# Distance to the site's neighbours, substitution energy, maximum gap near the Fermi level and change in volume per atom of germanium-doped crystals that contain arsenic

For 13 germanium-doped crystals that contain arsenic I give here the distance to the site's neighbours, substitution energy, maximum gap near the Fermi level and change in volume per atom. The values come from my own calculations with PBEsol, run in the unnamed plane-wave code.

| crystal | crystal structure | defect | mean distance to neighbours (Å) | substitution energy (eV) | max. gap near the Fermi level (eV) | change in volume (%) |
|---|---|---|---|---|---|---|
| BeSnAs2 | I-42d | Ge-doped, cell of 32 atoms | 2.4754 | 0.1 | 0.508 | -1.308 |
| AlGa5As3P3 | Cm | Ge-doped, cell of 36 atoms | 2.4007 | 1.3 | 0.816 | 0.078 |
| AlGa7As8 | Pm | Ge-doped, cell of 32 atoms | 2.4174 | 1.1 | 0.524 | 0.084 |
| OsAs2 | Pnnm | Ge-doped, cell of 24 atoms | 2.5013 | 0.9 | 0.564 | 0.243 |
| CdSiAs2 | I-42d | Ge-doped, cell of 32 atoms | 2.4946 | 1.1 | 0.412 | 0.244 |
| Ga3AlAs4 | P-4m2 | Ge-doped, +1% biaxial strain in the (001) plane, cell of 32 atoms | 2.5087 | 1.2 | 0.329 | 0.395 |
| Ga5AsP4 | Cm | Ge-doped, cell of 30 atoms | 2.3941 | 1.6 | 1.140 | 0.397 |
| Ga4AsP3 | Amm2 | Ge-doped, cell of 32 atoms | 2.4139 | 1.5 | 0.919 | 0.562 |
| LaAsO4 | I4_1/a | Ge-doped, cell of 24 atoms | 1.7742 | 1.2 | 4.021 | 0.570 |
| AlGa3As2P2 | Cm | Ge-doped, cell of 32 atoms | 2.4527 | 1.5 | 1.047 | 0.678 |
| Al4Ga4As5P3 | Pm | Ge-doped, cell of 32 atoms | 2.4425 | 1.7 | 0.721 | 0.865 |
| ZnGa2SiAs4 | I-42m | Ge-doped, cell of 40 atoms | 2.4932 | 1.3 | 0.569 | 0.895 |
| Zn2Si2As3P | C2 | Ge-doped, cell of 32 atoms | 2.3922 | 1.4 | 0.802 | 0.959 |

The highest substitution energy in the table belongs to Ge-doped Al4Ga4As5P3 (1.7 eV), the lowest to Ge-doped BeSnAs2 (0.1 eV). A larger change in volume per atom mostly goes with a higher substitution energy in this table. Ge-doped ZnGa2SiAs4 has a larger change in volume per atom than Ge-doped Ga5AsP4 (0.895 % against 0.397 %), yet its substitution energy is lower: 1.3 eV against 1.6 eV. Ge-doped CdSiAs2 and Ge-doped AlGa5As3P3 depart from the tendency as well. Although Ge-doped CdSiAs2 has the larger change in volume per atom of the two (0.244 % versus 0.078 %), its substitution energy (1.1 eV) is lower than that of Ge-doped AlGa5As3P3 (1.3 eV). The 6 crystals that contain phosphorus have a mean substitution energy of 1.5 eV. The others average 1.0 eV. The defect energies are for neutral defects, with atoms exchanged with the pure elements.